Calculated maximum zone-centre phonon frequency without LO shift, mean nearest-neighbour distance and formation energy of crystals of four elements

This table collects the calculated maximum zone-centre phonon frequency without LO shift, mean nearest-neighbour distance and formation energy of 11 crystals of four elements. MACE serves for all calculations, which use MACE-MPA-0.

```
crystal              max. phonon at Γ, no LO shift (cm⁻¹)  mean nearest-neighbour distance (Å)  formation energy (eV/atom)
ScAlCu2O4 (C2/m)                                    698.4                               1.8947                       −2.30
KLiTe2H2 (Pm)                                      2073.6                               2.0420                       −0.50
Hf2Ta3NbC6 (Cm)                                     726.1                               2.2340                       −0.79
ZrHf3Nb2N6 (P-3m1)                                  492.1                               2.2392                       −1.55
Ba4Zr5SnO15 (Cmmm)                                  749.8                               2.2910                       −3.19
CoNi2RuSi4 (Pm)                                     383.6                               2.3249                       −0.52
Mn3Ga2Co6Ge (P-3m1)                                 250.2                               2.4681                       −0.26
Al2Ga3SbAs4 (R3m)                                   333.5                               2.4913                       −0.35
BaFeCoAs2 (I-4m2)                                   266.5                               2.5377                       −0.58
Ti2Mo2Si5Ge3 (Amm2)                                 367.1                               2.6249                       −0.37
Ge3Sb2Te3Se3 (C2/m)                                 147.6                               2.8258                       −0.13
```

- KLiTe2H2 has the highest maximum zone-centre phonon frequency without LO shift in the table (2073.6 cm⁻¹), and Ge3Sb2Te3Se3 has the lowest maximum zone-centre phonon frequency without LO shift (147.6 cm⁻¹).
- A larger mean nearest-neighbour distance mostly goes with a lower maximum zone-centre phonon frequency without LO shift in this set.
- The trend does not hold for Ti2Mo2Si5Ge3 and Mn3Ga2Co6Ge. Although the mean nearest-neighbour distance of Ti2Mo2Si5Ge3 is larger (2.6249 Å against 2.4681 Å), its maximum zone-centre phonon frequency without LO shift is higher (367.1 cm⁻¹ against 250.2 cm⁻¹).
- The 3 crystals that contain germanium have a mean maximum zone-centre phonon frequency without LO shift of 255.0 cm⁻¹, and the remaining ones a mean maximum zone-centre phonon frequency without LO shift of 715.5 cm⁻¹.